## Table of density, minimum direct gap and mean nearest-neighbour distance for crystals that contain cadmium

The density, minimum direct gap and mean nearest-neighbour distance given here for 8 crystals that contain cadmium are results of revPBE calculations carried out with GPAW 26.7.0.

| crystal | structure | density (g/cm³) | minimum direct gap (eV) | mean nearest-neighbour distance (Å) |
|---|---|---|---|---|
| BaCd2As2 | P-3m1 | 5.8 | 0.161 | 2.9152 |
| CaCd2As2 | P-3m1 | 5.4 | 0.205 | 2.8260 |
| Cd2TeSe | R3m | 5.3 | 0.261 | 2.7511 |
| Cd2TeSe | P3m1 | 5.3 | 0.266 | 2.7532 |
| Cd2TeSe | P-4m2 | 5.3 | 0.475 | 2.7671 |
| CdTe | wurtzite | 5.4 | 0.654 | 2.8873 |
| Al2CdS4 | spinel | 3.4 | 2.450 | 2.4738 |
| CdF2 | fluorite | 5.9 | 3.505 | 2.3973 |

A tendency is seen for the mean nearest-neighbour distance to be smaller in crystals whose minimum direct gap is larger. An exception is CdTe: its minimum direct gap is larger than that of Cd2TeSe (R3m) (0.654 eV against 0.261 eV), yet its mean nearest-neighbour distance is larger (2.8873 Å against 2.7511 Å).